## Crystals of space group P4/mmm: elastic constant C13 and Poisson's ratio

The table below lists elastic constant C13 and Poisson's ratio for 12 crystals of space group P4/mmm, all calculated with SevenNet-l3i5 in SevenNet.

| crystal | C13 (GPa) | Poisson's ratio |
|---|---|---|
| NaCuF2 | 49.73 | 0.396 |
| TiAlCo2 | 170.52 | 0.361 |
| Ti2MnIr | 132.31 | 0.360 |
| TaCo2Cu | 203.54 | 0.357 |
| YCd4AsO4 | 48.71 | 0.342 |
| TiCrN2 | 138.19 | 0.324 |
| RbKBr2 | 4.55 | 0.317 |
| CsRbBr2 | 5.86 | 0.313 |
| Zn4Te2SeS | 42.10 | 0.311 |
| Sn2TeS | 16.59 | 0.307 |
| GeSnS2 | 20.83 | 0.298 |
| Mg4Te2SeS | 33.17 | 0.270 |

Of all entries, NaCuF2 shows the highest Poisson's ratio, 0.396, and Mg4Te2SeS the lowest, 0.270. There is a tendency for Poisson's ratio and elastic constant C13 to rise together: where the Poisson's ratio is higher, the elastic constant C13 is usually higher too. RbKBr2 goes against this: its Poisson's ratio is higher than that of Mg4Te2SeS (0.317 against 0.270), yet its elastic constant C13 is lower, 4.55 GPa against 33.17 GPa. If you take the 4 crystals that contain sulfur, their Poisson's ratio averages 0.296, while the rest come to 0.346. Whether every crystal here can be made is not something these calculations show. Some are known only on paper.